I calculated the density, formation energy, effective hole mass and minimum direct gap of 6 crystals that contain cadmium with PBEsol, using VASP 6.6.1, and the values are collected below.

| crystal | density (g/cm³) | formation energy (eV/atom) | hole mass (mₑ) | minimum direct gap (eV) |
|---|---|---|---|---|
| Mg3Zn2CdS6 (P3m1) | 3.232 | -1.062 | 0.6 | 1.903 |
| MgCdTe2 (R3m) | 4.814 | -0.598 | 0.3 | 1.276 |
| Mg3Cd4Te6Se (Cm) | 4.933 | -0.595 | 0.3 | 1.203 |
| ZnCd3Te2Se2 (Amm2) | 5.727 | -0.455 | 0.1 | 0.391 |
| VCdBiO6 (P-1) | 6.473 | -1.486 | 1.5 | 0.789 |
| CdPbS2 (R-3m) | 7.059 | -0.536 | 0.5 | 1.046 |

At the top of the range in minimum direct gap is Mg3Zn2CdS6 with 1.903 eV, at the bottom ZnCd3Te2Se2 with 0.391 eV. The minimum direct gap and the density tend to run against each other: a larger minimum direct gap mostly comes with a lower density. CdPbS2 and ZnCd3Te2Se2 go against this. CdPbS2 has the larger minimum direct gap of the two (1.046 eV against 0.391 eV), but its density of 7.059 g/cm³ is higher than the 5.727 g/cm³ of ZnCd3Te2Se2. Averaged over the 3 crystals that contain magnesium, the minimum direct gap is 1.461 eV, against 0.742 eV for the rest.